**Table of densities of states near the Fermi level for crystals of space group Cmmm**

This table holds the densities of states near the Fermi level that I calculated for 10 crystals of space group Cmmm. The calculations were done with PBEsol in GPAW 26.7.0. The mean atomic mass is given by the formula and was not part of the calculations.

```
crystal    DOS within 0.2 eV of the Fermi level (states/eV per atom)  mean atomic mass (u)
IrWO4                                                           0.28                    73
KTa2AgS6                                                        0.25                    70
Cu3Rh                                                           0.72                    73
Fe3Ni2Pt                                                        0.62                    80
ZrNiH2                                                          0.45                    38
LuMgScGe2                                                       0.30                    78
In2Cu                                                           0.35                    98
MgCd3Te4                                                        0.35                   109
TaSbSe4                                                         0.27                   103
Co2NiRh                                                         1.24                    70
```

I find the highest density of states near the Fermi level for Co2NiRh (1.24 states/eV per atom) and the lowest for KTa2AgS6 (0.25 states/eV per atom). In this table, knowing the density of states near the Fermi level of a crystal tells me little about its mean atomic mass.